Overview of mean nearest-neighbour distance and surface energy for films with (100) faces

For 8 films with (100) faces, the table lists mean nearest-neighbour distance and surface energy. These are calculated values, obtained with r2SCAN in GPAW.

| crystal | crystal structure | film | mean nearest-neighbour distance (Å) | surface energy (J/m²) |
|---|---|---|---|---|
| TaAs(100) | I4_1md | 5.2 Å | 2.567 | 2.46 |
| CoP(100) | Pnma | 5.0 Å | 2.169 | 2.28 |
| ZrSiS(100) | P4/nmm | 7.0 Å | 2.523 | 1.61 |
| TiNiSiGe(100) | Pmn2_1 | 5.8 Å | 2.423 | 1.28 |
| Ag5Au4(100) | I4/mmm | 8.6 Å | 2.842 | 1.11 |
| Al2BAsP2(100) | Imm2 | 5.5 Å | 2.116 | 1.05 |
| AlGa2SbAs2(100) | I-4m2 | 8.2 Å | 2.477 | 0.68 |
| Cd2TeSe(100) | P4/nmm | 4.2 Å | 2.680 | 0.31 |

Comparing mean nearest-neighbour distance with surface energy across these crystals, I find no recognisable pattern.